### Maximum shift of a host atom, gap between filled and empty levels and outward shift of the neighbours for a set of point defects in crystals that contain sulfur

We report the maximum shift of a host atom, gap between filled and empty levels and outward shift of the neighbours of 14 point defects in crystals that contain sulfur. The values were obtained from PBEsol calculations in VASP.

```
crystal     crystal structure                                                                                   defect  max. shift of a host atom (Å)  gap between filled and empty levels (eV)  mean outward shift of neighbours (Å)
PdSeS                  P2_1/c                                               Pd vacancy (site 1 of 2), cell of 23 atoms                           0.34                                     0.000                                 0.086
Zn6Se5S                    Cm                                         S-on-Zn antisite (site 3 of 6), cell of 24 atoms                           0.24                                     0.603                                 0.104
Zn2SeS                  P-4m2                                                       Se-on-S antisite, cell of 32 atoms                           0.09                                     1.544                                 0.091
Ag2S                     Cmcm  S-on-Ag antisite (3-fold site), −1% biaxial strain in the (001) plane, cell of 24 atoms                           0.28                                     0.000                                -0.034
BaB2S4                     Cc                                          B-on-S antisite (site 1 of 4), cell of 28 atoms                           0.89                                     0.341                                -0.096
ZrSnSe2S2                  Cm                                                       S-on-Sn antisite, cell of 24 atoms                           0.29                                     0.000                                -0.130
Cd2SeS                  P-4m2                    Se vacancy, +1.5% biaxial strain in the (001) plane, cell of 31 atoms                           0.65                                     1.438                                -0.355
AlPS4                     I-4                                                       Al-on-P antisite, cell of 30 atoms                           0.38                                     0.110                                 0.144
Zn2Cd2SeS3               P3m1                                      Cd vacancy (next to 1 S and 3 Se), cell of 31 atoms                           0.35                                     0.000                                -0.289
As2S3                       –                                        As vacancy (site 3 of 4), sheet, cell of 19 atoms                           1.84                                     0.000                                -0.584
AgPS3                    C2/m                                                       S-on-Ag antisite, cell of 30 atoms                           0.56                                     0.051                                 0.146
Sn2SeS                   R-3m                                                             Sn vacancy, cell of 27 atoms                           0.18                                     0.000                                 0.099
Rb3InS3                  C2/m                                                             In vacancy, cell of 27 atoms                           1.14                                     0.067                                -0.128
Mg2Zn2SeS3               P3m1                               Se-on-S antisite (next to 3 Mg and 1 Zn), cell of 32 atoms                           0.09                                     1.908                                 0.081
```

The outward shift of the neighbours does not follow the gap between filled and empty levels in any clear way here. The mean gap between filled and empty levels is 1.014 eV among the 4 crystals that contain zinc and 0.201 eV among the others.